The table lists the density and volume per atom of 14 crystals of two elements, calculated with PBE in the unnamed code. Unlike the other columns, the mean atomic mass follows directly from the formula.

```
crystal	mean atomic mass (u)	density (g/cm³)	volume per atom (Å³)
Hg2Ge3 (Pm-3m)	123.81	7.1	29.1
ScAl3 (P-6m2)	31.48	1.7	30.3
Nb2Br (I4_1/amd)	88.57	7.4	19.9
Sn3C (Pm-3n)	92.04	6.6	23.0
MgSe (WC type)	51.64	3.9	21.9
Pd4Pt (P6/mmm)	124.15	11.5	17.9
KBa (P4/mmm)	88.21	2.1	68.2
NaSc (CsCl type)	33.97	2.0	27.9
Zr2Ta (cubic Laves)	121.13	9.5	21.3
YBe (P4/mmm)	48.96	4.1	20.0
Ta2Sn (CdI2 type)	160.20	13.7	19.4
CsAg (zinc blende)	120.39	2.5	79.6
ZnH3 (Cu3Au type)	17.10	4.5	6.3
HfO2 (P2_1)	70.16	9.7	12.1
```

The largest volume per atom is found for CsAg and the smallest for ZnH3, with 79.6 Å³ and 6.3 Å³. A higher density mostly goes with a smaller volume per atom. Compared with ZnH3, Zr2Ta has the higher density (9.5 g/cm³ against 4.5 g/cm³) and still the larger volume per atom (21.3 Å³ against 6.3 Å³). Despite a larger volume per atom, Zr2Ta has the higher density of the two. Its atoms are heavier on average, 121.13 u compared with 17.10 u for ZnH3, and density is mean atomic mass over volume per atom.